Calculations with rVV10 in VASP give the effective hole mass and band gap of the 11 crystals of four elements listed in the table below.

| crystal | structure | hole mass (mₑ) | band gap (eV) |
|---|---|---|---|
| GeBi3SbTe7 | P3m1 | 0.1 | 0.3 |
| ScGeSbS4 | R3m | 0.5 | 0.4 |
| SnPbSeS | Pmn2_1 | 0.3 | 0.4 |
| WMoTeS3 | P2_1/m | 1.0 | 0.5 |
| GeSnSeS | Pmc2_1 | 0.4 | 0.5 |
| MoGePbO6 | P312 | 0.6 | 0.6 |
| ZnGeSn2O4 | P4/nmm | 1.3 | 0.8 |
| Ca2TiSnO6 | P4mm | 1.4 | 2.0 |
| TeH4CN2 | Pnma | 1.6 | 2.3 |
| H4CSN2 | P2_1/c | 3.1 | 4.1 |
| H4CN2O | P-42_1m | 4.7 | 4.7 |

The largest effective hole mass in the table belongs to H4CN2O (4.7 mₑ), the smallest to GeBi3SbTe7 (0.1 mₑ). As a broad tendency, the crystals with the larger effective hole mass are also those with the larger band gap, but the tendency admits exceptions. Compare ScGeSbS4 with GeSnSeS. The effective hole mass is 0.5 mₑ for ScGeSbS4 and 0.4 mₑ for GeSnSeS, so that of ScGeSbS4 is larger. Even so, the band gap of ScGeSbS4, 0.4 eV, is smaller than that of GeSnSeS, 0.5 eV. If we separate the 3 crystals that contain carbon from the rest, the mean effective hole mass is 3.1 mₑ in the first group and 0.7 mₑ in the second.